### Computed mean nearest-neighbour distance and maximum atomic spin moment of crystals of space group I4/m

We calculated mean nearest-neighbour distance and maximum atomic spin moment for 11 crystals of space group I4/m. The method was PBE, and the program was VASP.

```
crystal    mean nearest-neighbour distance (Å)  max. spin moment of an atom (μB)
CrAu4                                     2.88                             3.548
BaFe2S4                                   2.35                             2.559
Sr2ZrRuO6                                 2.14                             1.408
Sr2HfRuO6                                 2.14                             1.401
Sr2RuPbO6                                 2.13                             1.738
Sr2TiRuO6                                 2.11                             1.388
Sr2PdIrO6                                 2.11                             1.189
Sr2CuWO6                                  2.09                             0.584
Ca2TiRuO6                                 2.06                             1.377
MoO2                                      2.01                             1.797
Li4ReO4                                   1.92                             0.142
```

The mean nearest-neighbour distance and the maximum atomic spin moment tend to rise together. One exception involves Sr2TiRuO6 and MoO2. Of the two, Sr2TiRuO6 has the larger mean nearest-neighbour distance, 2.11 Å to 2.01 Å. Its maximum atomic spin moment, at 1.388 μB, is smaller than the 1.797 μB of MoO2. The maximum atomic spin moment in Sr2TiRuO6 1.388 μB, Sr2ZrRuO6 1.408 μB, Sr2HfRuO6 1.401 μB is not monotonic. Yet only one element changes, down its group.

Whether all of these crystals can be made is not shown by the calculations. Some exist only on paper.